## Table of formation energy, mean nearest-neighbour distance and density, crystals that contain lanthanum

We calculated formation energy, mean nearest-neighbour distance and density for 15 crystals that contain lanthanum. The runs used MACE-MPA-0 in MACE. Results are in the table. Mean atomic mass comes from the chemical formula, not from the calculations.

\begin{tabular}{lrrrr}
\hline
crystal & formation energy (eV/atom) & mean nearest-neighbour distance (Å) & mean atomic mass (u) & density (g/cm³) \\
\hline
La3In (Cu3Au type) & -0.310 & 3.59 & 132.89 & 6.75 \\
La2InSi2Pb (Imm2) & -0.393 & 2.85 & 109.33 & 6.66 \\
LaGaNi4 (P-6m2) & -0.418 & 2.53 & 73.90 & 8.20 \\
LaNiSi2 (Cmcm) & -0.828 & 2.54 & 63.44 & 5.82 \\
LaRh2Ge2 (I4/mmm) & -0.921 & 2.65 & 98.00 & 8.57 \\
LaTiSe2N (I2\_12\_12\_1) & -1.453 & 2.40 & 71.75 & 5.91 \\
La3AgGeS7 (P6\_3) & -1.534 & 2.49 & 68.47 & 4.83 \\
La2GePbO6 (P4/mmm) & -2.034 & 2.17 & 65.36 & 7.29 \\
LaYIn2O6 (P4/mmm) & -2.199 & 2.25 & 55.35 & 6.40 \\
LaSbO3 (P2\_1/m) & -2.552 & 2.12 & 61.73 & 6.00 \\
La2HfPbO6 (P4/mmm) & -2.553 & 2.24 & 75.95 & 8.10 \\
La2BeSnO6 (R-3) & -2.778 & 2.03 & 50.15 & 6.91 \\
LaHfNO2 (Pmma) & -2.850 & 2.15 & 72.68 & 8.55 \\
LaNbO4 (C2/c) & -3.284 & 2.00 & 49.30 & 5.68 \\
La3YO6 (Pm) & -3.597 & 2.36 & 60.16 & 6.28 \\
\hline
\end{tabular}

In most cases, a larger mean nearest-neighbour distance goes with a higher formation energy. The trend fails for La3YO6 and LaSbO3. Of the two, La3YO6 has the larger mean nearest-neighbour distance, at 2.36 Å against 2.12 Å. Yet its formation energy of -3.597 eV/atom is lower than the -2.552 eV/atom of LaSbO3. With 2.40 Å and 2.36 Å, LaTiSe2N and La3YO6 match in mean nearest-neighbour distance. In formation energy they differ, at -1.453 eV/atom and -3.597 eV/atom.